The table lists the maximum shift of a host atom and defect formation energy of 6 point defects in crystals that contain barium. All values were calculated with SevenNet-0 in SevenNet.

| crystal | crystal structure | defect | max. shift of a host atom (Å) | defect formation energy (eV) |
|---|---|---|---|---|
| BaYCu2O5 | P4/mmm | Cu vacancy, cell of 35 atoms | 0.24 | 1.832 |
| BaBiO3 | C2/m | Bi vacancy (site 1 of 2), cell of 29 atoms | 0.32 | 4.032 |
| BaZr2PbO6 | Amm2 | Pb interstitial, cell of 31 atoms | 1.09 | 4.353 |
| BaCdPF | P4/nmm | F vacancy, cell of 31 atoms | 0.17 | 5.024 |
| BaAlGeF | P4/nmm | F vacancy, cell of 31 atoms | 0.18 | 5.268 |
| Ba2TiNbO6 | P4/mmm | Nb interstitial, cell of 31 atoms | 0.59 | 6.493 |

The defect formation energy is highest for the Nb interstitial in Ba2TiNbO6, at 6.493 eV, and lowest for the Cu vacancy in BaYCu2O5, at 1.832 eV. No clear trend links the defect formation energies to the maximum shifts of a host atom in these data. These energies are for neutral defects. The pure elements serve as the source and sink of atoms.